### Mean nearest-neighbour distance and minimum direct gap of crystals of three elements

This table summarises the mean nearest-neighbour distance and minimum direct gap of 9 crystals of three elements. The values are not measured but were calculated with r2SCAN in GPAW 26.7.0. Unlike the other quantities, the mean atomic mass is not calculated but derived from the chemical formula.

| crystal | structure | mean nearest-neighbour distance (Å) | mean atomic mass (u) | minimum direct gap (eV) |
|---|---|---|---|---|
| NaNO3 | R-3c | 1.479 | 17.00 | 3.9 |
| MgSiO3 | R-3 | 1.815 | 20.08 | 7.1 |
| NaSbF6 | R-3 | 1.937 | 32.34 | 6.5 |
| YIn5N6 | P31m | 2.168 | 62.25 | 0.8 |
| HgHF | half-Heusler | 2.356 | 73.53 | 1.8 |
| Li3NbS4 | P-43m | 2.368 | 30.25 | 3.4 |
| Rb2SnCl6 | Fm-3m | 2.699 | 55.82 | 3.1 |
| KSe3Br | R3m | 2.702 | 71.18 | 1.4 |
| CsAgCl2 | P4/nmm | 2.804 | 77.92 | 3.1 |

The mean nearest-neighbour distance is largest for CsAgCl2, at 2.804 Å, and smallest for NaNO3, at 1.479 Å. As a rule, though with some exceptions, the crystals with a higher mean atomic mass are also those with a larger mean nearest-neighbour distance. One departure concerns YIn5N6 and Li3NbS4. With a mean atomic mass of 62.25 u, YIn5N6 exceeds Li3NbS4 (30.25 u), while its mean nearest-neighbour distance, at 2.168 Å, is smaller than that of Li3NbS4, at 2.368 Å.